The table lists the bulk modulus and elastic constant C33 of 12 crystals of three elements, calculated with MACE-MPA-0 in MACE 0.3.16.

```
crystal  structure  bulk modulus (GPa)  C33 (GPa)
TaW2N3       P-62c               440.3     765.16
TiNbN2      P4/mmm               279.6     578.65
TaVC          P3m1               247.7     454.54
CaTa2O6   P4_2/mnm               173.2     379.32
Nb3W2Mo       P3m1               270.1     329.25
InAgO2        R-3m                96.5     268.01
LaNi4Au      P-6m2               122.1     226.57
TiMoN       I4_1md               234.8     223.55
Y3AlO6          R3               150.5     194.44
Li6CdO4   P4_2/nmc                80.9     160.21
MnCoS2        R-3m                82.4     122.73
NaNbO3         R-3                68.1      89.80
```

Crystals with a higher elastic constant C33 tend to have a higher bulk modulus as well. Compared with TiMoN, InAgO2 has a higher elastic constant C33 (268.01 GPa against 223.55 GPa) but a lower bulk modulus (96.5 GPa against 234.8 GPa), contrary to the trend. The mean bulk modulus is 318.2 GPa among the 3 crystals that contain nitrogen and 143.5 GPa among the rest. Of the crystals in the table, TaW2N3 has the highest bulk modulus (440.3 GPa) and NaNbO3 the lowest bulk modulus (68.1 GPa).